### Survey of refractive index at 193 nm and reflectance at 589 nm in crystals of four elements

For 8 crystals of four elements, the refractive index at 193 nm and reflectance at 589 nm were calculated with r2SCAN (shifted to the HSE06 gap) in VASP 6.6.1. The results follow.

```
crystal,structure,refractive index at 193 nm,reflectance at 589 nm (%)
CuTeCN,P6_3mc,1.67,15.7
ZnBeSi2As4,I-42m,1.90,31.0
BaHfP2O8,P-3m1,1.95,6.1
Ga2InAgS4,I4/m,2.11,26.0
Cu2HgGeS4,I-42m,2.25,27.3
TaAlSn2O6,Fm-3m,2.49,20.9
AlGa4In3N8,Pm,2.60,18.9
CaNbVO6,Cm,2.62,13.8
```

The reflectance at 589 nm and the refractive index at 193 nm show no evident connection here. Of all entries, ZnBeSi2As4 has the highest reflectance at 589 nm, at 31.0 %. BaHfP2O8 has the lowest, at 6.1 %.